## Electron affinity and band gap calculated for films with (11-20) faces

Here the electron affinity and band gap of 12 films with (11-20) faces are shown. Each value was calculated in VASP, with r2SCAN as the method. A different method, PBEsol, had been used to relax the crystal structures before these calculations were made.

| crystal | crystal structure | film | electron affinity (eV) | band gap (eV) |
|---|---|---|---|---|
| Si3Ge2Sn(11-20) | P3m1 | 4.0 Å, H-capped | 2.8 | 2.33 |
| SrZn2Sb2(11-20) | P-3m1 | 4.5 Å | 2.9 | 1.46 |
| KBiS2(11-20) | – | 10 Å, K at the surface | 3.0 | 1.47 |
| Sn2PbSe3(11-20) | P-3m1 | 4.2 Å | 3.4 | 1.48 |
| Mg2SeS(11-20) | R-3m | 9.4 Å | 3.4 | 1.66 |
| Al3AsP2(11-20) | P3m1 | 3.9 Å | 3.7 | 2.46 |
| GeSn4Te5(11-20) | R-3m | 4.4 Å | 3.8 | 0.74 |
| AlGaSbAs(11-20) | P3m1 | 8.4 Å | 3.9 | 1.42 |
| GaBSb2(11-20) | R3m | 4.0 Å | 4.1 | 1.11 |
| Ge3C(11-20) | R3m | 3.6 Å | 4.2 | 0.61 |
| HfTeO(11-20) | P3m1 | 8.8 Å | 4.4 | 1.38 |
| ZnGeAs2(11-20) | R3m | 8.0 Å | 4.7 | 0.38 |

A larger electron affinity mostly goes with a smaller band gap in this table, but not in every case. An exception to this tendency is formed by Al3AsP2(11-20) and SrZn2Sb2(11-20). The electron affinity of Al3AsP2(11-20) is larger (3.7 eV against 2.9 eV), yet its band gap (2.46 eV) is larger than that of SrZn2Sb2(11-20) (1.46 eV). If only the 3 crystals that contain arsenic are considered, a mean electron affinity of 4.1 eV is obtained, compared with 3.6 eV for the remaining crystals. Of all crystals in the table, ZnGeAs2(11-20) has the largest electron affinity, 4.7 eV, while Si3Ge2Sn(11-20) has the smallest electron affinity, 2.8 eV.